**Table of mean nearest-neighbour distance and density for crystals that contain lead**

For 20 crystals that contain lead, the table gives the mean nearest-neighbour distance and density. The values come from calculations with PET-MAD-S 1.6, carried out in UPET. The formula alone fixes the mean atomic mass listed in the table.

| crystal | structure | mean atomic mass (u) | mean nearest-neighbour distance (Å) | density (g/cm³) |
|---|---|---|---|---|
| Pb4TeSe3 | R-3m | 149.16 | 3.1236 | 8.0 |
| PbSe | wurtzite | 143.09 | 2.9927 | 6.6 |
| Pb3TeS2 | P-3m1 | 135.55 | 3.0466 | 7.7 |
| Si2Ge3Pb5 | Cm | 131.01 | 2.6314 | 7.0 |
| ZnPbSe2 | P6_3mc | 107.63 | 2.5888 | 5.9 |
| ZnPbSe2 | R3m | 107.63 | 2.5854 | 6.0 |
| PbSeS | P4/nbm | 106.08 | 2.5376 | 6.9 |
| PbSeS | P4/mbm | 106.08 | 2.5339 | 6.9 |
| SiGe2Pb | R3m | 95.14 | 2.4912 | 6.0 |
| PbCl2 | rutile | 92.70 | 2.8920 | 4.6 |
| MgSnPb3S5 | I4mm | 92.49 | 2.6757 | 6.1 |
| TiPbTeO2 | P4/mmm | 82.93 | 2.3598 | 7.4 |
| Si2Ge3Pb | I-4m2 | 80.21 | 2.4752 | 5.4 |
| CaTa3Pb2O9 | P4/mmm | 76.09 | 2.1692 | 9.6 |
| WPbO4 | I4_1/a | 75.84 | 1.9241 | 8.4 |
| Si3Pb | C2/m | 72.86 | 2.4241 | 5.0 |
| BaCuPbO4 | I4mm | 67.44 | 2.1031 | 8.0 |
| SrNb2PbO6 | P4/mmm | 57.66 | 2.1864 | 7.2 |
| PbSO3 | P2_1/m | 57.45 | 1.7453 | 6.5 |
| Na2PbClF6 | Fm-3m | 40.26 | 2.3876 | 3.2 |

The mean nearest-neighbour distance is largest for Pb4TeSe3 (3.1236 Å). It is smallest for PbSO3 (1.7453 Å). The mean atomic mass broadly follows the mean nearest-neighbour distance. One exception is Na2PbClF6. Its mean nearest-neighbour distance of 2.3876 Å exceeds the 1.9241 Å of WPbO4, but its mean atomic mass (40.26 u) is lower than that of WPbO4 (75.84 u). The comparison of PbCl2 and ZnPbSe2 (R3m) likewise runs against the tendency. PbCl2 has a mean nearest-neighbour distance of 2.8920 Å, which is larger than the 2.5854 Å of ZnPbSe2 (R3m). Its mean atomic mass of 92.70 u is nevertheless lower than the 107.63 u of ZnPbSe2 (R3m).